Listed are 16 cadmium-doped crystals with their change in volume per atom, substitution energy and distance to the site's neighbours, all calculated with PET-OMAD-S as implemented in UPET.

| crystal | crystal structure | defect | change in volume (%) | substitution energy (eV) | mean distance to neighbours (Å) |
|---|---|---|---|---|---|
| CaCuP | P6_3/mmc | Cd-doped, cell of 24 atoms | 2.8 | 0.95 | 2.4623 |
| Ta2Ga3 | P4/m | Cd-doped, cell of 30 atoms | 0.8 | 0.71 | 2.8743 |
| MnAl12 | Im-3 | Cd-doped, cell of 26 atoms | 1.4 | 0.49 | 2.8327 |
| MgIn7 | Fm-3m | Cd-doped, cell of 32 atoms | 0.3 | 0.31 | 3.2785 |
| Al2Pt | antifluorite | Cd-doped, cell of 24 atoms | 1.5 | 1.32 | 2.6636 |
| RuBiO3 | R3c | Cd-doped, cell of 30 atoms | −0.7 | 0.25 | 2.4566 |
| AlGa4InSb6 | P3m1 | Cd-doped, cell of 36 atoms | 0.9 | 0.56 | 2.7656 |
| Al5Ag | C2/m | Cd-doped, cell of 36 atoms | 0.9 | 0.50 | 2.8917 |
| Ti3Al8Mo | Imm2 | Cd-doped, cell of 24 atoms | 1.3 | 0.68 | 2.8271 |
| AlCuSn2O6 | R3 | Cd-doped, cell of 40 atoms | 3.1 | 4.49 | 2.2511 |
| ZnGeO3 | R3c | Cd-doped, cell of 40 atoms | 1.3 | 1.18 | 2.1098 |
| GaAs | zinc blende | Cd-doped, cell of 32 atoms | 1.3 | 0.91 | 2.5771 |
| AlGaSbAs | Cm | Cd-doped, cell of 32 atoms | 1.0 | 0.61 | 2.6690 |
| GaSb | wurtzite | Cd-doped, cell of 36 atoms | 0.9 | 0.57 | 2.7428 |
| Al4CuPt | R-3m | Cd-doped, cell of 24 atoms | 1.8 | 1.17 | 2.6292 |
| Al4Ag3 | I4/mmm | Cd-doped, cell of 35 atoms | 0.9 | 0.34 | 2.8770 |

Cd-doped AlCuSn2O6 has the highest substitution energy in the table (4.49 eV), and Cd-doped RuBiO3 has the lowest substitution energy (0.25 eV). In general, the change in volume per atom is larger where the substitution energy is higher.

The tendency does not hold for Cd-doped Ta2Ga3 and Cd-doped MnAl12. With a higher substitution energy (0.71 eV against 0.49 eV), Cd-doped Ta2Ga3 still has a smaller change in volume per atom (0.8 % against 1.4 %). The mean substitution energy is 2.20 eV for the 3 crystals that contain copper and 0.65 eV for all others.

Each defect is neutral, and atoms that are added or removed are exchanged with the pure elements.